Calculated minimum direct gaps for crystals of space group Cm

We look at 13 crystals of space group Cm in this table. The minimum direct gaps were calculated with r2SCAN+rVV10, using VASP 6.6.1. Before these calculations, the structures had been relaxed with PBE+D3(BJ). The mean atomic mass is not a calculated result. It follows from the formula.

```
crystal,minimum direct gap (eV),mean atomic mass (u)
Bi2Sb2Te3S3,0.171,114.0
Sb2As2Te3Se3,0.187,101.3
Bi5SbTe8Se,0.238,151.1
BiSb3S6,0.460,76.7
Bi4Te3S3,0.590,131.5
GaInSe2,0.860,85.6
SnSeS,1.032,76.6
MoTeSe,1.083,100.8
W2Mo2SeS7,1.432,71.9
WMoSeS3,1.436,75.8
WMo3S8,1.527,60.7
GaB3PN3,1.543,21.9
Al3Se2S,1.839,45.2
```

Crystals with a larger minimum direct gap tend to have a lower mean atomic mass. Bi5SbTe8Se and Bi2Sb2Te3S3 break the pattern. Bi5SbTe8Se has the larger minimum direct gap, at 0.238 eV against 0.171 eV. Its mean atomic mass, 151.1 u, is higher than the 114.0 u of Bi2Sb2Te3S3. Among the crystals that contain antimony, 4 in all, the mean minimum direct gap is 0.264 eV. Among the others it is 1.260 eV. One caution: whether all of these crystals can actually be made is not something these calculations show. Some exist only on paper.